**Table of density of states near the Fermi level and maximum atomic spin moment for point defects in crystals that contain iron**

The table lists density of states near the Fermi level and maximum atomic spin moment for 10 point defects in crystals that contain iron, calculated at the PBEsol level with VASP. Structures used here come from an earlier relaxation with PBE.

| crystal | crystal structure | defect | DOS within 0.4 eV of the Fermi level (states/eV per atom) | max. spin moment of an atom (μB) |
|---|---|---|---|---|
| Fe2CoPd | P4/mmm | 25% Cu | 0.843 | 2.83 |
| VFeCoSi | F-43m | Co-on-Fe antisite, cell of 32 atoms | 0.697 | 1.08 |
| FeSb3 | Im-3 | Bi-doped, cell of 32 atoms | 0.751 | 1.00 |
| Fe3Sn | P6_3/mmc | 25% Zn | 0.743 | 2.33 |
| HfFe2 | cubic Laves | Hf vacancy, cell of 23 atoms | 0.927 | 1.94 |
| FeNi4Ir2Ge | Pmmm | 25% Cu, −0.5% biaxial strain in the (100) plane | 0.857 | 2.87 |
| FeCu2GeS4 | I-42m | Fe-on-Ge antisite, cell of 32 atoms | 0.529 | 3.11 |
| Fe6Co5Ni | Pmmm | 20% Zn | 0.967 | 2.75 |
| FePt3 | P4/mmm | Au-doped, cell of 32 atoms | 0.983 | 3.30 |
| Al3FeCo4 | Im-3m | Co-on-Al antisite, cell of 32 atoms | 0.610 | 2.69 |

Sorting by density of states near the Fermi level does not bring the maximum atomic spin moments into any clear order. A close density of states near the Fermi level, 0.751 states/eV per atom against 0.743 states/eV per atom, does not give Bi-doped FeSb3 and Fe3Sn with 25% Zn a close maximum atomic spin moment, which is 1.00 μB against 2.33 μB. The maximum atomic spin moment of Au-doped FePt3, 3.30 μB, is the largest maximum atomic spin moment listed, while that of Bi-doped FeSb3, 1.00 μB, is the smallest maximum atomic spin moment.